We look at the maximum atomic spin moment and volume per atom of 7 crystals of space group C2/m. The numbers are calculated, not measured. The method is PBE+U, and the program is VASP. Note the difference in origin: the mean atomic mass is set by the formula, while the other values are calculated.

| crystal | max. spin moment of an atom (μB) | mean atomic mass (u) | volume per atom (Å³) |
|---|---|---|---|
| Na2Ti3CrO9 | 2.15 | 25.7 | 12.6 |
| K3V2CoO8 | 3.10 | 29.0 | 15.3 |
| Ti2NiAgF11 | 1.86 | 31.4 | 13.5 |
| Rb2Ti3CrO9 | 2.11 | 34.0 | 14.4 |
| V4TlO10 | 0.51 | 37.9 | 14.4 |
| Hf2MnAgF11 | 4.70 | 48.6 | 15.6 |
| RbLaMnO3 | 4.47 | 54.6 | 17.8 |

Crystals with a larger volume per atom mostly have a higher mean atomic mass as well. This is a tendency, not a strict rule. One exception is K3V2CoO8 against Rb2Ti3CrO9. K3V2CoO8 has the larger volume per atom (15.3 Å³ against 14.4 Å³). Yet its mean atomic mass is lower: 29.0 u against 34.0 u.